# Net spin moment per atom and band gap for crystals of space group Fm-3m that contain fluorine

The table below lists the net spin moment per atom and band gap of 11 crystals of space group Fm-3m that contain fluorine, calculated with r2SCAN in VASP. Mean atomic masses were obtained from the formulas, not from the calculations.

| crystal | net moment per atom (μB) | mean atomic mass (u) | band gap (eV) |
|---|---|---|---|
| Rb2VF6 | 0.111 | 37 | 0.0 |
| ZrCuF6 | 0.125 | 34 | 0.0 |
| NaMoF6 | 0.125 | 29 | 0.0 |
| TiVF6 | 0.000 | 27 | 0.5 |
| K2CoF6 | 0.556 | 28 | 0.8 |
| K3MoF6 | 0.300 | 33 | 2.3 |
| ZrNiF6 | 0.250 | 33 | 3.3 |
| Na2MnF6 | 0.333 | 24 | 3.4 |
| ZrMnF6 | 0.625 | 33 | 3.5 |
| Cs2MnF6 | 0.333 | 48 | 3.5 |
| K2MnF6 | 0.333 | 27 | 3.5 |

The net spin moment per atom ranges from 0.000 μB for TiVF6 to 0.625 μB for ZrMnF6. Crystals with a larger band gap mostly have a larger net spin moment per atom as well. This does not hold for TiVF6 and ZrCuF6. The band gap of TiVF6 is larger (0.5 eV against 0.0 eV), while its net spin moment per atom is smaller (0.000 μB against 0.125 μB). Averaged over the 4 crystals that contain manganese, the net spin moment per atom is 0.406 μB, compared with 0.210 μB for the rest.